## Table of densities of states near the Fermi level for crystals that contain oxygen

Calculations with PBE in CP2K gave the densities of states near the Fermi level of 18 crystals that contain oxygen. These values are collected in the table. All structures had first been relaxed with PBEsol. The column of mean atomic mass is not output of the calculations. It is taken from the formula.

\begin{tabular}{lrrr}
\hline
crystal & structure & mean atomic mass (u) & DOS within 0.2 eV of the Fermi level (states/eV per atom) \\
\hline
Cd2CuO3 & Immm & 56.06 & 0.137 \\
ReWO6 & P4/mmm & 58.26 & 0.170 \\
AlFe2BiO6 & C2/m & 44.36 & 0.300 \\
GaHgSn2O6 & R3 & 60.37 & 0.107 \\
WMoO4 & Cmmm & 57.30 & 0.289 \\
ZrNbO4 & P4/mmm & 41.35 & 0.717 \\
NbWO5 & I4mm & 50.96 & 0.271 \\
HfTaO4 & P-4m2 & 70.57 & 0.681 \\
HfNbO4 & P-4m2 & 55.90 & 0.649 \\
Ba2ZrNbO6 & P4/mmm & 55.48 & 0.216 \\
V2SnPbO6 & Fm-3m & 52.38 & 0.344 \\
La2VAlO6 & P4/mmm & 45.17 & 0.218 \\
HfNbSn2O6 & Fm-3m & 60.48 & 0.444 \\
KNb2BiO6 & Amm2 & 52.99 & 0.385 \\
La2GaFeO6 & P4/mmm & 49.94 & 0.296 \\
BaCaRuO4 & I4mm & 48.92 & 0.514 \\
WMoO5 & I4mm & 51.40 & 0.392 \\
SrCaNb2O6 & P4/mmm & 40.95 & 0.237 \\
\hline
\end{tabular}

In density of states near the Fermi level, ZrNbO4 leads the table with 0.717 states/eV per atom. GaHgSn2O6 comes last with 0.107 states/eV per atom. The table shows no clear relation between the mean atomic mass and the density of states near the Fermi level. Split the table in two. The 3 crystals that contain hafnium average 0.591 states/eV per atom in density of states near the Fermi level. The others average 0.306 states/eV per atom.